Magnesium-doped crystals that contain phosphorus, calculated change in volume per atom and distance to the site's neighbours

The table lists the change in volume per atom and distance to the site's neighbours of 15 magnesium-doped crystals that contain phosphorus. All values were calculated with GFN1-xTB in tblite.

\begin{tabular}{lrrrr}
\hline
crystal & crystal structure & defect & change in volume (\%) & mean distance to neighbours (Å) \\
\hline
Al6As5P & Pm & Mg-doped, cell of 24 atoms & 0.9 & 2.487 \\
Al4AsP3 & Amm2 & Mg-doped, −1.2\% biaxial strain in the (001) plane, cell of 32 atoms & 0.8 & 2.489 \\
AlGaInP3 & P3m1 & Mg-doped, cell of 24 atoms & 0.8 & 2.495 \\
Al2AsP & R3m & Mg-doped, cell of 28 atoms & 0.7 & 2.513 \\
Al2GaAsP2 & Imm2 & Mg-doped, cell of 30 atoms & 0.6 & 2.508 \\
Al3Ga3As4P2 & P3m1 & Mg-doped, cell of 36 atoms & 0.6 & 2.522 \\
Al3As2P & Cm & Mg-doped, cell of 36 atoms & 0.6 & 2.500 \\
AlP & zinc blende & Mg-doped, cell of 32 atoms & 0.6 & 2.516 \\
AlGa2As2P & Pm & Mg-doped, cell of 24 atoms & 0.5 & 2.502 \\
Al4Ga2As3P3 & P3m1 & Mg-doped, cell of 48 atoms & 0.4 & 2.496 \\
Al3GaAsP3 & Cm & Mg-doped, −1\% biaxial strain in the (001) plane, cell of 32 atoms & 0.3 & 2.484 \\
GaAlP2 & P-4m2 & Mg-doped, cell of 24 atoms & 0.1 & 2.490 \\
AlInAsP & R3m & Mg-doped, −1.5\% biaxial strain in the (0001) plane, cell of 28 atoms & 0.0 & 2.489 \\
InP & rock salt & Mg-doped, cell of 32 atoms & -0.4 & 2.721 \\
Al2InP3 & P3m1 & Mg-doped, cell of 24 atoms & -0.8 & 2.497 \\
\hline
\end{tabular}

Of all entries, Mg-doped InP shows the largest distance to the site's neighbours, 2.721 Å. At the other end is Mg-doped Al3GaAsP3, with 2.484 Å. The change in volume per atom gives no useful guide to the distance to the site's neighbours for these crystals.